## Crystals of space group P3m1 that contain nitrogen, minimum direct gaps

I calculated the minimum direct gaps of 7 crystals of space group P3m1 that contain nitrogen with LDA in GPAW 26.7.0, and the table below lists the results. I used structures relaxed with rev-vdW-DF2 as input for these calculations. Unlike the other columns, the mean atomic mass needs no calculation, since the formula fixes it.

```json
[
  {"crystal": "AuBiNF", "mean atomic mass (u)": 110, "minimum direct gap (eV)": 0.8},
  {"crystal": "AgBiNF", "mean atomic mass (u)": 87, "minimum direct gap (eV)": 1.2},
  {"crystal": "ZnPbNCl", "mean atomic mass (u)": 81, "minimum direct gap (eV)": 1.7},
  {"crystal": "CuBiNF", "mean atomic mass (u)": 76, "minimum direct gap (eV)": 0.8},
  {"crystal": "LiBiNF", "mean atomic mass (u)": 62, "minimum direct gap (eV)": 1.6},
  {"crystal": "AlGaBN3", "mean atomic mass (u)": 25, "minimum direct gap (eV)": 1.8},
  {"crystal": "ScBN2", "mean atomic mass (u)": 21, "minimum direct gap (eV)": 2.3}
]
```

Crystals with a larger minimum direct gap mostly have a lower mean atomic mass, though not without exceptions. AgBiNF does not fit this: its minimum direct gap is larger than that of CuBiNF (1.2 eV against 0.8 eV), yet its mean atomic mass is higher (87 u against 76 u). For the 4 entries that contain fluorine, the mean minimum direct gap comes to 1.1 eV, compared with 1.9 eV for all others.